Work function, density of states near the Fermi level and mean nearest-neighbour distance of films that contain platinum

Calculations with PBE in VASP gave the work function, density of states near the Fermi level and mean nearest-neighbour distance listed here for 10 films that contain platinum.

| crystal | crystal structure | film | work function (eV) | DOS within 0.2 eV of the Fermi level (states/eV per atom) | mean nearest-neighbour distance (Å) |
|---|---|---|---|---|---|
| Pt3SnSb2(10-10) | – | 11 Å, Sn at the surface | 4.356 | 0.45 | 2.7383 |
| Pd3Pt2(100) | C2/m | 4.0 Å | 5.114 | 1.86 | 2.6888 |
| ZnPt(110) | P4/mmm | 10.2 Å | 4.662 | 0.36 | 2.6660 |
| LiPt(11-20) | WC type | 8.3 Å | 3.838 | 0.53 | 2.6065 |
| PdPtTe2(001) | C2/m | 6.8 Å | 4.528 | 0.54 | 2.5838 |
| TiPtGe2(010) | Pmc2_1 | 12.9 Å | 4.816 | 0.77 | 2.5530 |
| Al2CoPt(110) | P4/mmm | 4.2 Å | 4.913 | 0.76 | 2.5099 |
| Fe3Ni2Pt(100) | Cmmm | 5.5 Å | 4.753 | 1.03 | 2.4972 |
| TiPtSi2(010) | – | 13 Å, Pt at the surface | 4.692 | 0.52 | 2.4906 |
| Al2NiPt(100) | Pmn2_1 | 6.2 Å | 4.680 | 0.45 | 2.4719 |

The density of states near the Fermi level is highest for Pd3Pt2(100) (1.86 states/eV per atom) and lowest for ZnPt(110) (0.36 states/eV per atom). Where the work function is larger, the density of states near the Fermi level is mostly higher too. ZnPt(110) departs from this pattern relative to LiPt(11-20). Its work function is larger, 4.662 eV against 3.838 eV, while its density of states near the Fermi level is lower, 0.36 states/eV per atom against 0.53 states/eV per atom.